The table lists minimum optical phonon frequency, density and maximum zone-centre phonon frequency without LO shift for 18 crystals of space group P4/mmm that contain carbon, calculated with PBEsol in VASP.

```
crystal    min. optical phonon at Γ (cm⁻¹)  density (g/cm³)  max. phonon at Γ, no LO shift (cm⁻¹)
Hf3TaC4                              114.9             13.4                                   668
TiTa3C4                              115.0             12.3                                   696
HfMoCN                               124.2             11.4                                   587
ZrTaC2                               195.5             10.5                                   639
TiTaC2                               239.5             10.0                                   640
Zr2Fe4SnC                           -318.7              8.6                                   298
ZrHfSiC                               68.8              8.2                                   477
Nb2CN                                162.1              8.2                                   556
ZrMoCN                               144.1              8.0                                   581
ZrMoC2                               175.4              7.8                                   686
TiMoC2                               237.5              7.0                                   635
TiNbC2                               263.9              6.5                                   621
Zr2PC                                123.0              6.1                                   452
TiVCN                                254.1              5.7                                   646
ZrSiC2                              -376.0              5.3                                   658
Ti2CN                                296.9              5.3                                   609
YMg2SbC                               71.1              4.7                                   517
TiSiCN                              -249.7              4.6                                   634
```

Density ranges from 4.6 g/cm³ for TiSiCN to 13.4 g/cm³ for Hf3TaC4. In this set, maximum zone-centre phonon frequency without LO shift does not follow density in any clear way. Averaged over the 4 crystals that contain tantalum, density is 11.6 g/cm³. Over the remaining crystals it is 7.0 g/cm³.

Negative entries in the phonon table stand for imaginary frequencies. Where one appears, the structure is not stable in this form.